# Table of elastic constant C11, shear modulus, mean nearest-neighbour distance and elastic constant C44 for crystals of three elements

Below are 6 crystals of three elements with their elastic constant C11, shear modulus, mean nearest-neighbour distance and elastic constant C44. Every value comes from an r2SCAN calculation in VASP 6.6.1.

| crystal | structure | C11 (GPa) | shear modulus (GPa) | mean nearest-neighbour distance (Å) | C44 (GPa) |
|---|---|---|---|---|---|
| AlBiO3 | R3c | 318 | 77.61 | 1.96 | 62 |
| Al3AsP2 | P3m1 | 162 | 49.86 | 2.38 | 44 |
| TlMo3N | Pm-3m | 468 | 123.54 | 2.26 | 101 |
| Sc3TlC | Pm-3m | 229 | 89.01 | 2.46 | 86 |
| AlIn2P3 | P3m1 | 134 | 39.16 | 2.45 | 34 |
| Mg4AsBr5 | P-62m | 41 | 10.07 | 2.60 | 16 |

In general, the elastic constant C11 is lower where the mean nearest-neighbour distance is larger, though not in every case. Compare TlMo3N with AlBiO3: a larger mean nearest-neighbour distance for TlMo3N (2.26 Å against 1.96 Å) comes with a higher elastic constant C11 (468 GPa against 318 GPa). The largest mean nearest-neighbour distance belongs to Mg4AsBr5 (2.60 Å), the smallest mean nearest-neighbour distance to AlBiO3 (1.96 Å).